Computed data for crystals of space group P4/mmm that contain bromine: Debye temperature, elastic constant C11 and volume per atom

The table lists the calculated Debye temperature, elastic constant C11 and volume per atom of 6 crystals of space group P4/mmm that contain bromine, obtained with SevenNet-l3i5 in SevenNet. The mean atomic mass follows from the formula and is not a calculated result.

```
crystal,elastic Debye temperature (K),C11 (GPa),mean atomic mass (u),volume per atom (Å³)
RbKBr2,138,36,71.09,35.077
Cs2CuPBr6,185,55,83.98,31.172
Cs2AgPBr6,170,58,88.41,33.091
CsRbBr2,119,30,94.55,39.788
Cs2HgPBr6,158,53,97.68,34.547
CsPbBrCl2,138,45,98.18,39.614
```

Where the elastic constant C11 is higher, the Debye temperature is mostly higher as well. Against this tendency, Cs2AgPBr6 has a higher elastic constant C11 than Cs2CuPBr6 (58 GPa and 55 GPa) and still a lower Debye temperature (170 K and 185 K). Crystals that contain phosphorus (3 in the table) average 55 GPa in elastic constant C11, the others 37 GPa. Cs2AgPBr6 has the highest elastic constant C11 in the table (58 GPa), and CsRbBr2 has the lowest elastic constant C11 (30 GPa). These results say nothing about whether each crystal can be made, and some of them have only been proposed on paper.